For 9 crystals that contain indium we calculated the mean nearest-neighbour distance and minimum direct gap with SCAN, using GPAW, and collected the results in the table below. Unlike the other columns, the mean atomic mass does not come from the calculations but from the formula of each crystal.

| crystal | structure | mean nearest-neighbour distance (Å) | minimum direct gap (eV) | mean atomic mass (u) |
|---|---|---|---|---|
| GaInAsP | Pmm2 | 2.459 | 0.6 | 72.61 |
| Sc2InN3 | P-3m1 | 2.257 | 2.5 | 41.13 |
| In2AsP | P3m1 | 2.574 | 0.4 | 83.88 |
| NbInPt | half-Heusler | 2.676 | 0.9 | 134.27 |
| Na3InF6 | Fm-3m | 2.242 | 5.7 | 29.78 |
| InN | rock salt | 2.323 | 1.3 | 64.41 |
| ScInN2 | P3m1 | 2.115 | 1.7 | 46.95 |
| HfInAu | half-Heusler | 2.760 | 1.2 | 163.43 |
| InP | zinc blende | 2.547 | 1.0 | 72.90 |

Across the table, a larger mean nearest-neighbour distance tends to go with a higher mean atomic mass. Compare Sc2InN3 with ScInN2. Although Sc2InN3 has the larger mean nearest-neighbour distance (2.257 Å, against 2.115 Å), its mean atomic mass of 41.13 u is lower than the 46.95 u of ScInN2. The mean nearest-neighbour distance ranges from 2.115 Å for ScInN2 to 2.760 Å for HfInAu.